**Crystals of space group Immm: calculated density, volume per atom and formation energy**

Calculations with r2SCAN in VASP were carried out for 13 crystals of space group Immm, and the resulting density, volume per atom and formation energy are collected below. The mean atomic mass is not a result of the calculations but follows from the formula.

| crystal | density (g/cm³) | volume per atom (Å³) | mean atomic mass (u) | formation energy (eV/atom) |
|---|---|---|---|---|
| GaIn2Te2Se | 6.5 | 27.088 | 105.6 | −0.3738 |
| MgSn2S3 | 4.4 | 22.533 | 59.7 | −0.7638 |
| Ta2SiGe | 11.9 | 16.158 | 115.7 | −0.1262 |
| Sr2CuO3 | 5.5 | 14.549 | 47.8 | −2.3400 |
| Hf4TiB5 | 10.0 | 13.580 | 81.6 | −0.4355 |
| Y2TaNbO8 | 6.0 | 13.269 | 48.3 | −3.4007 |
| ZrHf4C5 | 11.4 | 12.566 | 86.5 | −1.1562 |
| Zr4TiN5 | 6.9 | 11.618 | 48.3 | −1.9514 |
| Ta2NbC3 | 12.1 | 11.184 | 81.8 | −0.7199 |
| MgScB4 | 3.2 | 9.849 | 18.8 | −0.5413 |
| Ti3SiO8 | 4.2 | 9.760 | 25.0 | −3.2027 |
| WB4 | 8.8 | 8.550 | 45.4 | −0.1165 |
| MoB4 | 5.4 | 8.509 | 27.8 | −0.1694 |

A higher mean atomic mass mostly goes with a larger volume per atom. One departure from this is found for Ta2NbC3 compared with Sr2CuO3. The mean atomic mass is higher for Ta2NbC3 (81.8 u against 47.8 u), but the volume per atom is smaller (11.184 Å³ against 14.549 Å³). For GaIn2Te2Se, a volume per atom of 27.088 Å³ is obtained, the largest in the table. The smallest, 8.509 Å³, is obtained for MoB4.